**Density of states near the Fermi level and maximum atomic spin moment of films that contain iron**

The table below lists the density of states near the Fermi level and maximum atomic spin moment of 17 films that contain iron, all calculated with PW91 in FLEUR MaX-R8.1. Before these calculations, the structures had been relaxed with a different method, PBEsol.

| crystal | crystal structure | film | DOS within 0.2 eV of the Fermi level (states/eV per atom) | max. spin moment of an atom (μB) |
|---|---|---|---|---|
| Fe2CoNi(110) | P4/mmm | 8.1 Å | 0.785 | 2.90 |
| Al4FeCo(001) | – | 13 Å, Fe at the surface | 0.694 | 2.32 |
| Fe3Ge(0001) | P6_3/mmc | 8.3 Å | 0.737 | 2.28 |
| FeCo2Pt(001) | – | 9 Å, Fe at the surface | 0.943 | 2.92 |
| GaFe3(0001) | P6_3/mmc | 8.2 Å | 0.830 | 2.45 |
| Fe3Co5Cu2(010) | – | 10 Å, Cu at the surface | 0.967 | 2.65 |
| FeNi(110) | P4/mmm | 7.0 Å | 1.044 | 2.90 |
| Mn2Fe3Co5(010) | – | 10 Å, Mn at the surface | 0.975 | 3.15 |
| Fe2Ni3(100) | – | 7 Å, Fe at the surface | 1.034 | 2.85 |
| FeRh(110) | CsCl type | 6.3 Å | 0.875 | 3.21 |
| FeCo(010) | Cmme | 7.9 Å | 1.102 | 2.69 |
| FeNi3(111) | Cu3Au type | 4.0 Å | 1.076 | 2.85 |
| Fe2PdPt(110) | Pmmm | 8.7 Å | 0.895 | 3.04 |
| Fe3Co5Ru2(010) | – | 10 Å, Ru at the surface | 1.217 | 2.59 |
| Mn3FeAs2(100) | – | 7 Å, Fe at the surface | 0.808 | 3.19 |
| MnFe2(0001) | CdI2 type | 6.0 Å | 1.745 | 0.00 |
| FeNi3Pt(100) | – | 7 Å, Pt at the surface | 1.127 | 2.66 |

We see no systematic link between the density of states near the Fermi level and the maximum atomic spin moment among these crystals. The maximum atomic spin moment spans from 0.00 μB for MnFe2(0001) up to 3.21 μB for FeRh(110).